Computed maximum shift of a host atom, defect formation energy and outward shift of the neighbours across point defects in crystals that contain selenium

Each of the 10 point defects in crystals that contain selenium in the table was calculated with SevenNet-l3i5 in SevenNet, and the columns give the resulting maximum shift of a host atom, defect formation energy and outward shift of the neighbours.

| crystal | crystal structure | defect | max. shift of a host atom (Å) | defect formation energy (eV) | mean outward shift of neighbours (Å) |
|---|---|---|---|---|---|
| Pb2SeS | R-3m | Pb-on-Se antisite, cell of 52 atoms | 0.13 | 2.3 | 0.126 |
| Zr2As3Se | P4mm | As vacancy (5-fold site), cell of 23 atoms | 0.12 | 2.0 | 0.110 |
| AlCuSe2 | I-42d | Al-on-Se antisite, cell of 32 atoms | 0.21 | 3.2 | 0.039 |
| Sc2MnSe4 | spinel | Mn vacancy, cell of 27 atoms | 0.10 | 1.5 | 0.026 |
| Sb4Te5Se | Cm | Se-on-Sb antisite (site 1 of 4), cell of 30 atoms | 0.23 | 0.9 | 0.024 |
| Pb2TeSe | Cm | Pb vacancy (site 6 of 6), cell of 23 atoms | 0.35 | 1.3 | 0.011 |
| SnPb4TeSe4 | R3m | Se-on-Pb antisite (site 3 of 4), cell of 30 atoms | 0.44 | 1.8 | -0.011 |
| Sb4Te3Se3 | Pm | Se-on-Te antisite (site 3 of 3), cell of 30 atoms | 0.09 | -0.1 | -0.030 |
| Ta4GaSe8 | F-43m | Ga-on-Se antisite (3-fold site), cell of 26 atoms | 0.10 | 1.9 | -0.061 |
| SnSeS | – | S-on-Sn antisite (next to 2 S and 4 Se), sheet, cell of 36 atoms | 0.24 | 2.9 | -0.138 |

Of all entries, the Al-on-Se antisite in AlCuSe2 has the highest defect formation energy, 3.2 eV, and the Se-on-Te antisite in Sb4Te3Se3 the lowest, -0.1 eV. In this table, outward shift of the neighbours and defect formation energy show no clear relation. Averaged over the 4 crystals that contain tellurium, the defect formation energy is 1.0 eV, compared with 2.3 eV for the rest. Neutral defects are assumed throughout, and atoms are exchanged with the pure elements in computing their energies.